Values of band gaps were computed with PBEsol+D3 in GPAW 26.7.0 for 11 crystals that contain phosphorus. They are listed below. Before the calculations, the structures were relaxed using r2SCAN. The mean atomic mass depends only on the formula and is therefore not a calculated result.

```
crystal            band gap (eV)  mean atomic mass (u)
AlIn2Bi2P (I-4m2)           0.00                   118
BaCd2P2 (P-3m1)             0.63                    85
Ga3SbP2 (P3m1)              0.00                    65
AlGa4As4P (Imm2)            0.92                    64
Ga5As3P2 (Imm2)             0.92                    64
Zn3P2 (Ia-3)                0.25                    52
AlGa2P3 (Cm)                1.47                    43
AlGa3P2N2 (Cm)              0.00                    41
Al3GaAsP3 (Pmm2)            1.32                    40
Zn2PHS5 (P-1)               2.18                    36
AlP (zinc blende)           1.49                    29
```

For most crystals in the table, a larger band gap corresponds to a lower mean atomic mass. One exception is AlGa4As4P. Its band gap is larger than that of AlGa3P2N2 (0.92 eV against 0.00 eV), but its mean atomic mass, 64 u, is higher than that of AlGa3P2N2, 41 u.